What follows is a set of 7 films that contain chlorine, with the mean nearest-neighbour distance and surface energy of each worked out by calculation with MACE-MPA-0+D3(BJ) in MACE 0.3.16.

| crystal | crystal structure | film | mean nearest-neighbour distance (Å) | surface energy (J/m²) |
|---|---|---|---|---|
| CsTlICl(110) | P4mm | 17.1 Å | 3.1915 | 0.2 |
| KCl(001) | rock salt | 15.6 Å | 3.1390 | 0.2 |
| Na5Br2Cl3(100) | C2/m | 13.6 Å | 2.7790 | 0.4 |
| AgCl(001) | rock salt | 5.4 Å | 2.7663 | 0.3 |
| CsLi2Cl3(110) | Cmcm | 21.9 Å | 2.5113 | 0.2 |
| Bi4PClO4(010) | C2/m | 7.7 Å | 2.2940 | 0.7 |
| Zn2NCl(010) | Pna2_1 | 10.9 Å | 2.0020 | 0.9 |

No crystal in the table has a mean nearest-neighbour distance above that of CsTlICl(110), which comes to 3.1915 Å, and none falls below that of Zn2NCl(010), at 2.0020 Å. A larger mean nearest-neighbour distance tends to go with a lower surface energy in this table. One pair that breaks the pattern is Na5Br2Cl3(100) and CsLi2Cl3(110). Although Na5Br2Cl3(100) has a larger mean nearest-neighbour distance (2.7790 Å, compared with 2.5113 Å for CsLi2Cl3(110)), its surface energy is higher (0.4 J/m², compared with 0.2 J/m²).